The table below lists the formation energy and volume per atom of 11 crystals that contain tellurium, as calculated with SevenNet-l3i5 in SevenNet. Mean atomic masses are fixed by the chemical formula and therefore require no calculation. Not every crystal considered here is necessarily one that can be made, because calculations of this kind do not show this, and some exist only on paper.

| crystal | formation energy (eV/atom) | volume per atom (Å³) | mean atomic mass (u) |
|---|---|---|---|
| SiTe2 (I-42d) | -0.06 | 35.9 | 94 |
| GeTe (rock salt) | -0.08 | 27.2 | 100 |
| PdPtTe2 (P-6m2) | -0.31 | 22.4 | 139 |
| SiTeS (I2_12_12_1) | -0.32 | 29.4 | 63 |
| Sn6TeSe2S3 (P4/mmm) | -0.36 | 27.1 | 91 |
| Mg2Zn2HgTe5 (R3m) | -0.56 | 33.0 | 102 |
| NaLiTe2 (P3m1) | -0.68 | 28.6 | 71 |
| Sc2Ge2Te4S (Cm) | -0.73 | 28.3 | 86 |
| Y2BeAs2Te (P-6m2) | -0.86 | 29.1 | 77 |
| KTeSeO6 (Imma) | -0.92 | 14.4 | 38 |
| BaLiLaTeO6 (F-43m) | -2.26 | 13.2 | 51 |

The formation energy is highest for SiTe2, with -0.06 eV/atom, and lowest for BaLiLaTeO6, with -2.26 eV/atom. As a rule, those crystals whose mean atomic mass is higher also have a formation energy that is higher. Not every pair follows the trend. Sc2Ge2Te4S, whose mean atomic mass is higher than that of SiTeS (86 u versus 63 u), has a formation energy of -0.73 eV/atom, which is lower than the -0.32 eV/atom found for SiTeS.